Here are 8 bromine-doped crystals. The columns show substitution energy, distance to the site's neighbours, change in volume per atom and gap between filled and empty levels. These are calculated values. The method is HSE06, and the program is the unnamed code.

<table>
<tr><th>crystal</th><th>crystal structure</th><th>defect</th><th>substitution energy (eV)</th><th>mean distance to neighbours (Å)</th><th>change in volume (%)</th><th>gap between filled and empty levels (eV)</th></tr>
<tr><td>BaTiO3</td><td>R3m</td><td>Br-doped, cell of 35 atoms</td><td>5.27</td><td>2.488</td><td>5.761</td><td>0.000</td></tr>
<tr><td>ZnS</td><td>P6_3mc</td><td>Br-doped, cell of 32 atoms</td><td>2.50</td><td>2.681</td><td>2.818</td><td>0.000</td></tr>
<tr><td>CuInS2</td><td>P-4m2</td><td>Br-doped, cell of 32 atoms</td><td>1.45</td><td>2.825</td><td>2.993</td><td>0.000</td></tr>
<tr><td>ZnCd5Se2S4</td><td>Cm</td><td>Br-doped, cell of 24 atoms</td><td>1.29</td><td>2.858</td><td>3.663</td><td>0.000</td></tr>
<tr><td>BaScCuSe3</td><td>Cmcm</td><td>Br-doped, cell of 36 atoms</td><td>1.12</td><td>2.823</td><td>0.756</td><td>0.000</td></tr>
<tr><td>CdGeP2</td><td>I-42d</td><td>Br-doped, cell of 32 atoms</td><td>0.96</td><td>2.815</td><td>2.316</td><td>0.933</td></tr>
<tr><td>Ag3AsS4</td><td>Pmn2_1</td><td>Br-doped, cell of 32 atoms</td><td>0.11</td><td>2.799</td><td>1.912</td><td>0.729</td></tr>
<tr><td>CdSe</td><td>rock salt</td><td>Br-doped, cell of 32 atoms</td><td>-0.46</td><td>2.970</td><td>0.991</td><td>0.000</td></tr>
</table>

Br-doped BaTiO3 has the largest change in volume per atom in the table, at 5.761 %. Br-doped BaScCuSe3 has the smallest, at 0.756 %. A higher substitution energy mostly goes with a larger change in volume per atom. The link is not strict.

Not every pair fits. Br-doped ZnS has the higher substitution energy, 2.50 eV compared with 1.29 eV for Br-doped ZnCd5Se2S4. Its change in volume per atom, 2.818 %, is smaller than the 3.663 % of Br-doped ZnCd5Se2S4. Br-doped BaScCuSe3 and Br-doped Ag3AsS4 likewise go against the tendency. The substitution energy of Br-doped BaScCuSe3 is 1.12 eV, and that of Br-doped Ag3AsS4 is 0.11 eV. The higher substitution energy belongs to Br-doped BaScCuSe3. Even so, Br-doped BaScCuSe3 has the smaller change in volume per atom. Its value is 0.756 %, compared with 1.912 % for Br-doped Ag3AsS4. Split the table into two groups. The 3 crystals that contain selenium have a mean change in volume per atom of 1.803 %. The rest average 3.160 %. Defects are treated as neutral. Any atom added or removed is exchanged with its pure element.